## Computed density, mean nearest-neighbour distance and minimum optical phonon frequency across crystals that contain tantalum

None of the values below were measured. The density, mean nearest-neighbour distance and minimum optical phonon frequency of these 15 crystals that contain tantalum were calculated with PET-OMAD-S in UPET.

| crystal | structure | density (g/cm³) | mean nearest-neighbour distance (Å) | min. optical phonon at Γ (cm⁻¹) |
|---|---|---|---|---|
| ZrTaV2N4 | R-3m | 9.1 | 2.1155 | -210.24 |
| ScTaGe2S6 | Fm-3m | 4.3 | 2.5736 | -200.15 |
| SrTaP2Cl | Ima2 | 5.4 | 2.4985 | -32.41 |
| TaW5CN5 | P3m1 | 15.7 | 2.1206 | 36.74 |
| Ta3W2 | Fmmm | 18.0 | 2.7480 | 50.00 |
| TaVGe | P4/nmm | 11.3 | 2.5640 | 69.85 |
| Ta3Nb3Ge2 | R32 | 12.0 | 2.6304 | 83.79 |
| Zr3Ta2C5 | R-3m | 9.7 | 2.2633 | 84.34 |
| TaNbN2 | Pmc2_1 | 9.9 | 2.0484 | 87.63 |
| TaNbBiAs | Imm2 | 11.7 | 2.6652 | 96.15 |
| HfTaWC3 | P3m1 | 14.5 | 2.2114 | 98.96 |
| Ta2V2CN3 | P-6m2 | 11.0 | 2.0964 | 110.77 |
| TaMoN | P3m1 | 12.8 | 2.1192 | 113.44 |
| Ta2Nb2AsN3 | C2 | 11.0 | 2.2542 | 122.45 |
| TiTaVC2 | R3m | 8.9 | 2.0997 | 135.20 |

Ta3W2 tops the list for density with 18.0 g/cm³, while ScTaGe2S6 comes last with 4.3 g/cm³. As for mean nearest-neighbour distance and density, the table gives no sign that one tracks the other.

In the table below, a negative phonon frequency is the usual shorthand for an imaginary one, and an imaginary frequency means the structure is not stable in this form.